# Crystals that contain antimony and their calculated mean nearest-neighbour distance, band gap and density

For 12 crystals that contain antimony, the mean nearest-neighbour distance, band gap and density given below were obtained from HSE06 calculations performed with the unnamed code. The values of the mean atomic mass derive from the formula of each crystal, not from the calculations.

```
crystal,structure,mean atomic mass (u),mean nearest-neighbour distance (Å),band gap (eV),density (g/cm³)
Ga3SbN2,Cmc2_1,59.8,2.10,1.33,6.38
GaB2SbAs2,P3m1,60.5,2.15,1.00,5.57
Sc2BiSbS4,C2,68.6,2.59,0.00,4.72
Al5Ga3Sb4As4,Cm,70.7,2.52,0.70,4.41
ZnAlSbSe,R3m,73.3,2.52,0.97,4.61
Ga3SbAs2,I-4m2,80.1,2.51,0.80,5.35
GaAlSb2,I-42d,85.1,2.66,1.40,4.85
AgSbSeS,R3m,85.2,2.79,0.49,6.26
GaCdSbSe,R3m,95.7,2.57,0.88,5.49
Gd4BiSbO4,P4/mmm,102.4,2.51,0.00,8.24
InSb,P4/nmm,118.3,2.99,0.00,6.77
LaZnAuSb2,P3m1,129.0,2.79,0.20,7.67
```

Crystals with a larger mean nearest-neighbour distance tend to have a higher mean atomic mass as well. Not all crystals follow this pattern. The mean nearest-neighbour distance is larger for Sc2BiSbS4 (2.59 Å) than for Gd4BiSbO4 (2.51 Å), whereas the mean atomic mass of Sc2BiSbS4 (68.6 u) is lower than that of Gd4BiSbO4 (102.4 u). A similar mean nearest-neighbour distance does not imply a similar mean atomic mass, as ZnAlSbSe (2.52 Å, 73.3 u) and Gd4BiSbO4 (2.51 Å, 102.4 u) show. The largest mean nearest-neighbour distance in the table is that of InSb, at 2.99 Å, whereas Ga3SbN2, at 2.10 Å, has the smallest.